**Computed minimum direct gap and lattice parameter a: crystals of space group P-6m2**

Below are minimum direct gap and lattice parameter a of 6 crystals of space group P-6m2, all computed with HSE06+D3 using VASP 6.6.1.

```
crystal  minimum direct gap (eV)   a (Å)
In2TeSe                    0.719  4.1783
InSe                       1.220  4.0287
Ga2TeSe                    1.022  3.9241
Al2TeSe                    2.119  3.9062
GaSe                       1.909  3.7615
GaBN2                      3.076  2.9132
```

Broadly, a crystal with a larger lattice parameter a has a smaller minimum direct gap. This does not hold for InSe and Ga2TeSe. Although InSe has the larger lattice parameter a (4.0287 Å against 3.9241 Å), its minimum direct gap of 1.220 eV is larger than the 1.022 eV of Ga2TeSe. For the 3 entries that contain tellurium, the mean minimum direct gap comes to 1.287 eV, compared with 2.068 eV for the rest.